Table of densities of states near the Fermi level for crystals of space group P4/mmm

I calculated the densities of states near the Fermi level of 13 crystals of space group P4/mmm with WC, using Elk 10.4.9, and the values are collected in the table below. The atomic positions and cells were taken from a prior PBEsol relaxation. Keep in mind that the mean atomic mass is not a computed result. It is fixed by the composition.

<table>
<tr><th>crystal</th><th>mean atomic mass (u)</th><th>DOS within 0.2 eV of the Fermi level (states/eV per atom)</th></tr>
<tr><td>TiAlC2</td><td>25</td><td>0.520</td></tr>
<tr><td>Al3Cu</td><td>36</td><td>0.292</td></tr>
<tr><td>TiNbC2</td><td>41</td><td>0.317</td></tr>
<tr><td>AlCu</td><td>45</td><td>0.276</td></tr>
<tr><td>Nb2CN</td><td>53</td><td>0.430</td></tr>
<tr><td>TiTaC2</td><td>63</td><td>0.294</td></tr>
<tr><td>TiTaN2</td><td>64</td><td>0.445</td></tr>
<tr><td>TiWN2</td><td>65</td><td>0.503</td></tr>
<tr><td>MoSiGe</td><td>66</td><td>0.149</td></tr>
<tr><td>NiRu</td><td>80</td><td>1.347</td></tr>
<tr><td>HfTaC2</td><td>96</td><td>0.268</td></tr>
<tr><td>NiPd2Sn</td><td>98</td><td>0.458</td></tr>
<tr><td>NiAu2Sn</td><td>143</td><td>0.647</td></tr>
</table>

I looked for a trend between density of states near the Fermi level and mean atomic mass, but the values look scattered. For the 3 crystals that contain nickel I get a mean density of states near the Fermi level of 0.817 states/eV per atom, against 0.349 states/eV per atom for all the others.